## Computed values for crystals that contain tellurium: band gaps

The table below gives the band gaps of 11 crystals that contain tellurium, calculated with PW91 in GPAW 26.7.0. Before these calculations, the crystal structures were relaxed with PBEsol. The mean atomic mass requires no calculation, being determined by the formula.

| crystal | structure | band gap (eV) | mean atomic mass (u) |
|---|---|---|---|
| Pb6Te2SeS3 | P3m1 | 0.808 | 139.5 |
| ZnCd3HgTe5 | Cm | 0.454 | 124.1 |
| ZnHgTeSe | Pmm2 | 0.000 | 118.1 |
| Cd2TeSe | R-3m | 0.000 | 107.8 |
| Zn3PbTe2Se2 | Cm | 0.809 | 102.1 |
| Zn2TeSe | R3m | 0.570 | 84.3 |
| Al2CdTe2Se2 | P1 | 0.490 | 82.8 |
| Zn3TeSe2 | P3m1 | 0.581 | 80.3 |
| Ga2TeS | P4/mmm | 0.000 | 74.8 |
| Mg2Zn2TeSe3 | R3m | 0.498 | 68.0 |
| Mg4TeSeS2 | Pm | 1.698 | 46.0 |

Judged from this table, mean atomic mass and band gap are not related in any obvious manner. As is usual for PW91, the band gaps given here are likely to be smaller than those measured.